## Carbon interstitials: gap between filled and empty levels and maximum shift of a host atom

I calculated the gap between filled and empty levels and maximum shift of a host atom of 7 carbon interstitials with r2SCAN, using the unnamed plane-wave code, and collected the results in the following table.

```
crystal    crystal structure                            defect  gap between filled and empty levels (eV)  max. shift of a host atom (Å)
C                    diamond  C interstitial, cell of 55 atoms                                      1.10                          0.629
ScAsSe                I4/mmm  C interstitial, cell of 31 atoms                                      0.00                          0.300
ZnCO3                   R-3c  C interstitial, cell of 41 atoms                                      2.38                          0.737
K2PdC2                 P-3m1  C interstitial, cell of 31 atoms                                      0.30                          1.572
Sr2CrClO4               Pbcm  C interstitial, cell of 33 atoms                                      0.00                          0.956
HfSi4C5                  I-4  C interstitial, cell of 41 atoms                                      0.77                          0.763
SiC                   P6_3mc  C interstitial, cell of 73 atoms                                      0.58                          0.674
```

Within this set of crystals, gap between filled and empty levels and maximum shift of a host atom showed no clear connection.